Here we collect the minimum direct gap, electron affinity and effective electron mass of 6 sheets that contain bromine. Every value was calculated with PBE+D3(BJ), using Quantum ESPRESSO 7.5.

| crystal | form | minimum direct gap (eV) | electron affinity (eV) | electron mass (mₑ) |
|---|---|---|---|---|
| AuBr | 3 layers | 1.576 | 3.75 | 0.6 |
| CdHgBr4 | 2 layers | 2.014 | 4.92 | 0.4 |
| InBrO | single layer | 2.460 | 4.79 | 0.4 |
| BiBr3 | single layer | 3.143 | 4.18 | 0.5 |
| ZnCdBr4 | single layer | 3.347 | 3.72 | 0.3 |
| ZnCdBr2Cl2 | single layer | 3.601 | 3.70 | 0.4 |

No crystal here goes above the electron affinity of CdHgBr4, which is 4.92 eV, or below that of ZnCdBr2Cl2, which is 3.70 eV. As a rule of thumb, the minimum direct gap tends to be smaller where the electron affinity is larger. There are exceptions.

Not all crystals follow this pattern. The electron affinity is larger for InBrO (4.79 eV) than for AuBr (3.75 eV), whereas the minimum direct gap of InBrO (2.460 eV) is larger than that of AuBr (1.576 eV). AuBr and ZnCdBr4 have nearly the same electron affinity (3.75 eV and 3.72 eV), but their minimum direct gap differs clearly (1.576 eV against 3.347 eV).